We calculated the minimum direct gaps for 13 crystals of space group C2/m that contain oxygen using PBE in CP2K, and the results are gathered in the table. The geometries used here come from an earlier relaxation with PBEsol, not with the method that produced the tabulated values. The mean atomic mass column is derived from the formula and is not a computed property.

```
crystal     minimum direct gap (eV)  mean atomic mass (u)
TaNO                          2.549                  70.3
GaBiO3                        1.962                  65.3
Ta2O5                         3.374                  63.1
LuGaO3                        2.875                  58.5
LuY5Ta2O14                    3.534                  54.8
Zr3HfO8                       3.698                  48.3
ScInCu2O4                     1.144                  43.9
YGaO3                         3.032                  41.3
In2Si2O7                      2.987                  36.2
Y2Si2O7                       4.991                  31.5
MgGeO3                        2.483                  29.0
Na2AlCoO4                     1.276                  24.5
Mg4ZnO5                       3.822                  24.3
```

There is no clear trend linking the minimum direct gap to the mean atomic mass in this set.